### Computed formation energy, elastic constant C11 and density of selected crystals that contain nitrogen

Table contents: formation energy, elastic constant C11 and density of 9 crystals that contain nitrogen, from SevenNet-l3i5 calculations performed with SevenNet.

```
crystal       structure  formation energy (eV/atom)  C11 (GPa)  density (g/cm³)
Al2PN              P3m1                     −0.7259      158.9              2.8
AlN         zinc blende                     −1.4356      285.6              3.2
YSc2Ga2N5         I-4m2                     −1.0952      240.8              4.5
MgGeN2             R-3m                     −0.3673      342.3              5.3
InBN2              P3m1                      0.1303       87.5              5.9
Zr2HfCN2           P3m1                     −1.5198      417.9              9.0
TaCr2MoCN3         P3m1                     −0.2745      372.9              9.2
Hf2TiNbN4         I-4m2                     −1.5764      473.8             10.4
Nb2WCN2            I4mm                     −0.5071      382.5             10.4
```

The elastic constant C11 of Hf2TiNbN4, 473.8 GPa, is the maximum of the set. The minimum, 87.5 GPa, belongs to InBN2. In most cases the elastic constant C11 is higher where the density is higher. InBN2 deviates from this trend: its density (5.9 g/cm³) exceeds that of AlN (3.2 g/cm³), yet its elastic constant C11 (87.5 GPa) is lower than that of AlN (285.6 GPa). The 3 crystals that contain carbon have a mean elastic constant C11 of 391.1 GPa, against 264.8 GPa for the remainder.